We calculated the band gap, effective hole mass and effective electron mass of 14 crystals that contain gallium using r2SCAN+D3(BJ) as implemented in VASP. The table below collects the values. All crystal structures had been relaxed beforehand using PBE+D3(BJ). The mean atomic mass in the table was not a result of the calculations. It followed directly from the chemical formula.

| crystal | structure | band gap (eV) | hole mass (mₑ) | mean atomic mass (u) | electron mass (mₑ) |
|---|---|---|---|---|---|
| Al2Ga5InSe8 | P3m1 | 1.3 | 0.364 | 72 | 0.55 |
| Mg3Ga2Cl2O5 | I4/mmm | 2.4 | 1.336 | 30 | 0.47 |
| Ca3Ga2Cl2O5 | I4/mmm | 3.3 | 1.428 | 34 | 0.42 |
| Al2GaBN4 | Pmm2 | 2.4 | 1.797 | 24 | 0.33 |
| GaInSeS | Cm | 1.4 | 0.350 | 74 | 0.24 |
| GaBAsN | P-6m2 | 0.9 | 0.208 | 42 | 0.20 |
| GaInS2 | P-6m2 | 1.5 | 0.422 | 62 | 0.19 |
| GaInS2 | R3m | 1.4 | 0.356 | 62 | 0.19 |
| Ga3InSeS3 | P3m1 | 1.6 | 0.385 | 62 | 0.19 |
| GaIn3Se2S2 | P3m1 | 0.9 | 0.304 | 80 | 0.15 |
| GaInSeS | R3m | 1.2 | 0.292 | 74 | 0.14 |
| GaInSe2 | P-6m2 | 0.9 | 0.248 | 86 | 0.12 |
| GaInSe2 | P-3m1 | 0.9 | 0.221 | 86 | 0.12 |
| Ga4Tl4Se5S3 | P3m1 | 0.3 | 0.335 | 99 | 0.07 |

Where the band gap was larger, the effective hole mass was usually larger too. One exception was GaBAsN compared with Ga4Tl4Se5S3. Its band gap was larger, at 0.9 eV versus 0.3 eV, but its effective hole mass, at 0.208 mₑ, was smaller than the 0.335 mₑ of Ga4Tl4Se5S3.

No crystal in the table exceeded the effective hole mass of Al2GaBN4, which came to 1.797 mₑ, and none fell below the 0.208 mₑ of GaBAsN. The mean effective hole mass was 0.327 mₑ for the 9 crystals that contain indium and 1.021 mₑ for the remainder.